Crystals that contain nitrogen compared by density and volume per atom

What follows is a table of 15 crystals that contain nitrogen, each given with its density and volume per atom. None of these figures was measured: they come from calculations with PBE, carried out in VASP 6.6.1.

| crystal | structure | density (g/cm³) | volume per atom (Å³) |
|---|---|---|---|
| Na3N2 | P6/mmm | 1.6 | 20.02 |
| Ca3Zr2N | P4/mmm | 2.8 | 31.54 |
| TiZn3N3 | P-62m | 3.2 | 21.24 |
| Mg3Sn2N2 | P6/mmm | 3.3 | 24.11 |
| Ba3AlN3 | P6_3/m | 4.7 | 24.40 |
| CaGe4N | F-43m | 5.1 | 18.80 |
| AlGa2N3 | I-4m2 | 5.1 | 11.37 |
| AlGa3N2 | Pm | 5.1 | 14.24 |
| Zn2N | P4/mmm | 6.2 | 12.87 |
| Ru2Si2N | P4/mmm | 6.5 | 13.92 |
| Al3Ga5In2Tl2N12 | P1 | 6.5 | 13.06 |
| LaNb2N2 | P-3m1 | 7.7 | 15.26 |
| Ta2SiN2 | R-3m | 12.4 | 11.24 |
| TaN2 | I4/mcm | 12.6 | 9.18 |
| W3N2 | P1 | 14.9 | 12.94 |

Broadly speaking, density and volume per atom move in opposite directions in this table. One departure from the rule concerns LaNb2N2 and AlGa2N3. Although LaNb2N2 has the higher density (7.7 g/cm³, compared with 5.1 g/cm³), its volume per atom of 15.26 Å³ is larger than the 11.37 Å³ of AlGa2N3. Although LaNb2N2 has the larger volume per atom, it is the denser of the two because its atoms are heavier on average, at 70.55 u against 34.74 u for AlGa2N3.